## Table of formation energy, volume per atom and maximum atomic spin moment for crystals that contain boron

We ran PBE+U calculations in VASP for 14 crystals that contain boron. The table shows the resulting formation energy, volume per atom and maximum atomic spin moment. The mean atomic mass is taken from the formula. It is not a result of the calculations.

```
crystal    structure  formation energy (eV/atom)  volume per atom (Å³)  mean atomic mass (u)  max. spin moment of an atom (μB)
Gd2Rh5B4        Fmmm                       -0.70                 13.84                  79.3                              6.96
GdCo12B6        R-3m                       -0.35                  9.93                  48.9                              6.93
Eu5W2B6         R-3m                        0.04                 19.55                  91.7                              6.92
Gd2FeB4         Ibam                        0.06                 15.54                  59.1                              6.92
GdRu4B4       P4_2/n                       -0.46                 12.50                  67.2                              6.89
GdFeB4          Pbam                       -0.55                  9.67                  42.7                              6.87
Eu5Ag19B6     P6/mmm                        0.18                 18.74                  95.8                              6.79
Eu2Mn5B4        Fmmm                       -0.10                 13.25                  56.5                              6.67
Mn5B3O9F          Cm                       -2.47                 11.20                  26.1                              4.66
Mn2BO3F         Pnma                       -2.56                 11.45                  26.8                              4.65
SrMnB2O6         R-3                       -2.72                 11.30                  26.0                              3.18
Mg2CoB2O6       Pnnm                       -2.72                  9.61                  20.5                              2.71
Na3CoB3O7        P-1                       -2.39                 12.44                  19.5                              2.70
SrNi2B2O6     I4/mcm                       -2.33                 12.68                  29.3                              1.77
```

As a rule, a higher mean atomic mass comes with a larger volume per atom. There may be exceptions. Take GdFeB4 and Na3CoB3O7. The mean atomic mass of GdFeB4 is higher (42.7 u vs. 19.5 u), but its volume per atom is smaller (9.67 Å³ vs. 12.44 Å³). This goes against the trend.

Keep in mind that some of these crystals exist only on paper. Calculations like these cannot tell whether all of them can be made.